The Debye temperature and Young's modulus of 9 crystals that contain antimony have been calculated with PET-OMat-S, using UPET. The results are collected in the following table.

```
crystal,structure,elastic Debye temperature (K),Young's modulus (GPa)
LaAuSb2,P4/nmm,198,74.34
GaInSbN,P3m1,207,49.38
ZnNiSb2,P-3m1,239,76.12
ScGeSbS4,Cmme,346,86.12
Al6Sb2As3P,C2,350,88.31
Li6Sb2Se5S,P1,249,40.62
Al5Sb4P,Imm2,307,77.39
Ga7Sb4P3,R3m,285,79.32
AlIn3SbAsP2,Pmm2,270,72.71
```

- Crystals with a higher Debye temperature tend to have a higher Young's modulus as well.
- This tendency is not followed by Li6Sb2Se5S and LaAuSb2. Although Li6Sb2Se5S has the higher Debye temperature (249 K, compared with 198 K for LaAuSb2), its Young's modulus of 40.62 GPa is lower than the 74.34 GPa of LaAuSb2.
- A mean Debye temperature of 303 K is found for the 4 crystals that contain phosphorus, compared with 248 K for the rest.